# Calculated distance to the site's neighbours and maximum gap near the Fermi level of point defects in crystals that contain zinc

Below, 18 point defects in crystals that contain zinc are listed together with their distance to the site's neighbours and maximum gap near the Fermi level. All values were computed in VASP 6.6.1 with PBE.

```
crystal	crystal structure	defect	mean distance to neighbours (Å)	max. gap near the Fermi level (eV)
ZnCdTe2	P3m1	Bi-doped, cell of 36 atoms	3.0598	0.700
ZnGa2Te4	I-4	Pb-doped, cell of 35 atoms	3.0095	0.696
ZnTe	I-4m2	6.25% I, −1.2% biaxial strain in the (001) plane	2.8907	1.020
Mg5ZnSe6	Cmmm	16.7% Br	2.8446	0.672
ZnCd3S4	P-43m	Cl-doped, cell of 32 atoms	2.7756	1.140
CdZnS2	P-4m2	25% In	2.6166	0.970
Zn4Te3S	P-43m	6.25% Cu	2.5326	0.853
ZnCd2S3	P3m1	Mn-doped, cell of 24 atoms	2.4567	0.964
ZnS	zinc blende	12.5% P	2.3270	1.680
ZnHgS2	Cm	11.1% Al	2.2996	0.624
Mg5ZnO6	C2/m	F-doped, cell of 24 atoms	2.2535	2.796
MgZn3O4	Pm-3m	Cu-doped, cell of 32 atoms	2.1586	0.327
ZnSiN2	R3m	In-doped, −1% biaxial strain in the (0001) plane, cell of 28 atoms	2.1016	0.538
Zn2SnO4	Imma	Sb-doped, cell of 28 atoms	2.0785	0.566
ZnSiO3	R32	12.5% Ga	2.0141	2.824
Li6ZnO4	P4_2/nmc	Cu-doped, cell of 44 atoms	2.0068	2.551
MgZnO2	Pmn2_1	Ni-doped, cell of 32 atoms	1.9987	0.601
Zn2CdO3	P3m1	Al-doped, cell of 24 atoms	1.8034	0.319
```

The distance to the site's neighbours ranges from 1.8034 Å for Al-doped Zn2CdO3 to 3.0598 Å for Bi-doped ZnCdTe2. Neither a rising nor a falling trend of the distance to the site's neighbours with the maximum gap near the Fermi level can be identified in these data. Among the entries, 4 crystals contain tellurium. Their mean distance to the site's neighbours is 2.8731 Å, against 2.2668 Å for the rest of the table.